Crystals that contain carbon: minimum optical phonon frequency and density of states near the Fermi level

Below you'll find 10 crystals that contain carbon with their minimum optical phonon frequency and density of states near the Fermi level. These are calculated values. The method was GFN1-xTB, run in tblite 0.8.0. The mean atomic mass is simply taken from the composition.

\begin{tabular}{lrrrr}
\hline
crystal & structure & min. optical phonon at Γ (cm⁻¹) & mean atomic mass (u) & DOS within 0.2 eV of the Fermi level (states/eV per atom) \\
\hline
NbSi3C4 & P-4m2 & 132.0 & 28.2 & 0.6 \\
Si3Ge2SnC2 & Cmm2 & 26.6 & 46.5 & 0.3 \\
Si3Ge2PbC2 & Pmm2 & 42.8 & 57.6 & 0.2 \\
SiC & P3m1 & 184.3 & 20.0 & 0.2 \\
Si3GeSnC3 & Pmm2 & 100.3 & 39.0 & 0.2 \\
Si3Ge3SnC & P3m1 & 48.7 & 54.1 & 0.1 \\
Ge4SnC3 & P3m1 & 33.1 & 55.7 & 0.1 \\
Si2Ge3C & P3m1 & 57.5 & 47.7 & 0.1 \\
Si4Ge2PbC3 & I-4m2 & 73.8 & 50.1 & 0.1 \\
Si2SnC5 & P3m1 & 70.6 & 29.4 & 0.1 \\
\hline
\end{tabular}

Crystals with a higher mean atomic mass mostly have a lower minimum optical phonon frequency. It is a tendency, not a strict rule. Si3Ge3SnC and Si3Ge2SnC2 go against this. Si3Ge3SnC has the higher mean atomic mass, 54.1 u against 46.5 u. Yet its minimum optical phonon frequency is higher, 48.7 cm⁻¹ against 26.6 cm⁻¹. The minimum optical phonon frequency ranges from 26.6 cm⁻¹ for Si3Ge2SnC2 to 184.3 cm⁻¹ for SiC.